This table lists the change in volume per atom, distance to the site's neighbours and density of states near the Fermi level of 7 point defects in crystals that contain titanium, which I calculated with PBE in Quantum ESPRESSO.

```
crystal    crystal structure                      defect  change in volume (%)  mean distance to neighbours (Å)  DOS within 0.4 eV of the Fermi level (states/eV per atom)
Hf3TiN4                 R-3m                     6.25% C                 0.488                           2.2545                                                        0.3
Ti2CN                 P4/mmm   W-doped, cell of 32 atoms                 0.210                           2.1569                                                        0.3
Ti4AlN5                 R-3m                       20% O                 0.968                           2.2170                                                        0.3
Zr2HfTiN4               Cmmm                     12.5% C                 0.868                           2.2308                                                        0.4
TiAs                P6_3/mmc  Pb-doped, cell of 32 atoms                 1.733                           2.8289                                                        0.6
Ti2O               CdI2 type                       25% V                −3.471                           2.0798                                                        0.6
Ti                       hcp  Zr-doped, cell of 36 atoms                 0.983                           2.9659                                                        1.3
```

Most crystals with a larger change in volume per atom also come out with a larger distance to the site's neighbours. Ti4AlN5 with 20% O has a larger change in volume per atom than Hf3TiN4 with 6.25% C (0.968 % against 0.488 %), yet its distance to the site's neighbours is smaller (2.2170 Å against 2.2545 Å). I find the largest change in volume per atom for Pb-doped TiAs (1.733 %) and the smallest change in volume per atom for Ti2O with 25% V (−3.471 %).